Values of density, formation energy and mean nearest-neighbour distance for 10 crystals that contain barium are given below. They were calculated with SevenNet 0.13.0 at the SevenNet-l3i5 level. The mean atomic mass needs no calculation. It is fixed by the formula.

```
crystal,mean atomic mass (u),density (g/cm³),formation energy (eV/atom),mean nearest-neighbour distance (Å)
BaZrAl2O6 (I-42m),37.9,5.7,-2.86,2.04
BaSrNCl (R3m),68.6,4.4,-1.40,2.82
BaNaBi (P-62m),123.1,5.4,-0.78,3.42
Ba2CaHf3O9 (Amm2),66.3,7.6,-3.34,2.20
BaSrRu2O6 (I-42m),52.3,6.7,-1.72,2.15
BaSrZrHfO6 (P4_2/mmc),59.1,6.6,-3.29,2.26
BaCaMn2Bi4 (P4mm),140.4,7.8,-0.29,3.07
Ba2SrSn3O9 (P4/mmm),57.5,6.6,-2.18,2.25
BaSrTiSnO6 (P4mm),48.8,6.0,-2.65,2.17
BaCuSnO4 (I4mm),54.8,6.5,-1.40,2.13
```

Of all crystals listed, BaNaBi has the largest mean nearest-neighbour distance (3.42 Å) and BaZrAl2O6 the smallest (2.04 Å). A larger mean nearest-neighbour distance tends to go with a higher mean atomic mass. This is a tendency, not a strict rule. Compare BaSrTiSnO6 with BaCuSnO4. The mean nearest-neighbour distance is 2.17 Å for BaSrTiSnO6 and 2.13 Å for BaCuSnO4. The mean atomic mass is 48.8 u for BaSrTiSnO6 and 54.8 u for BaCuSnO4, so BaSrTiSnO6 has the lower mean atomic mass despite its larger mean nearest-neighbour distance.